**Effective electron mass, effective hole mass and band gap for a set of crystals that contain selenium**

For 12 crystals that contain selenium, the effective electron mass, effective hole mass and band gap were calculated with optB88-vdW using CP2K. The values are given below. The crystal structures had been relaxed beforehand with PBEsol, a different method from the one used here.

\begin{tabular}{lrrrr}
\hline
crystal & structure & electron mass (mₑ) & hole mass (mₑ) & band gap (eV) \\
\hline
La2SeO2 & P-3m1 & 0.684 & 0.90 & 2.298 \\
Na8Se3S & Pm-3m & 0.246 & 0.81 & 2.158 \\
Mg2Zn3Se2S3 & R3m & 0.168 & 0.41 & 1.851 \\
Zn5SeS4 & R3m & 0.156 & 0.39 & 1.584 \\
Mg3Cd5SeS7 & P3m1 & 0.170 & 0.45 & 1.170 \\
ZrPbSeO2 & P4/mmm & 0.135 & 0.17 & 1.068 \\
Zn4Te3Se & P-43m & 0.085 & 0.18 & 1.044 \\
MgCd3Se3S & R3m & 0.104 & 0.27 & 0.869 \\
ZnCd4Se3S2 & Imm2 & 0.084 & 0.22 & 0.765 \\
Cd10Se9S & Cm & 0.057 & 0.16 & 0.551 \\
Mg2Cd4Te3Se3 & P3m1 & 0.093 & 0.26 & 0.542 \\
Hf4SeS7 & R3m & 0.284 & 0.48 & 0.492 \\
\hline
\end{tabular}

Where a crystal has a larger effective hole mass than another, its effective electron mass is in most cases larger as well. An exception is found for ZnCd4Se3S2 and ZrPbSeO2: ZnCd4Se3S2 has the larger effective hole mass of the two (0.22 mₑ against 0.17 mₑ), yet its effective electron mass is smaller (0.084 mₑ against 0.135 mₑ). A mean effective electron mass of 0.102 mₑ is obtained for the 5 crystals that contain cadmium, compared with 0.251 mₑ for the others.